## Densities for a set of crystals that contain platinum

We calculated the densities of 11 crystals that contain platinum with PBEsol, using GPAW 26.7.0. The results are given in the table. Mean atomic masses are taken from the formulas, not from the calculations.

| crystal | structure | mean atomic mass (u) | density (g/cm³) |
|---|---|---|---|
| SrPt5 | P6/mmm | 177.2 | 16.04 |
| PtBi | NiAs type | 202.0 | 14.86 |
| PtSe | NiAs type | 137.0 | 12.42 |
| GaInPt | half-Heusler | 126.5 | 10.77 |
| Ni3PtGe4 | R3 | 82.7 | 10.14 |
| Ni2Pt2Si3Ge | Pm | 83.1 | 9.98 |
| AlInPt | half-Heusler | 112.3 | 9.61 |
| Al6Ni2CuPt3 | Cmmm | 77.3 | 9.59 |
| Li2PtH2 | I4/mmm | 42.2 | 7.19 |
| RbNaPtI6 | F-43m | 118.3 | 5.24 |
| Rb2PtF6 | Fm-3m | 53.3 | 5.06 |

SrPt5 has the highest density, at 16.04 g/cm³, and Rb2PtF6 the lowest, at 5.06 g/cm³. There is a tendency for the mean atomic mass to increase with the density. Compare Ni3PtGe4 and RbNaPtI6. The density is 10.14 g/cm³ for Ni3PtGe4 and 5.24 g/cm³ for RbNaPtI6. The mean atomic mass of Ni3PtGe4, 82.7 u, is nevertheless lower than that of RbNaPtI6, 118.3 u. The atoms of RbNaPtI6 are heavier than those of Ni3PtGe4, yet RbNaPtI6 is less dense. The reason is the space they occupy. The volume per atom is 37.48 Å³ for RbNaPtI6 and 13.54 Å³ for Ni3PtGe4.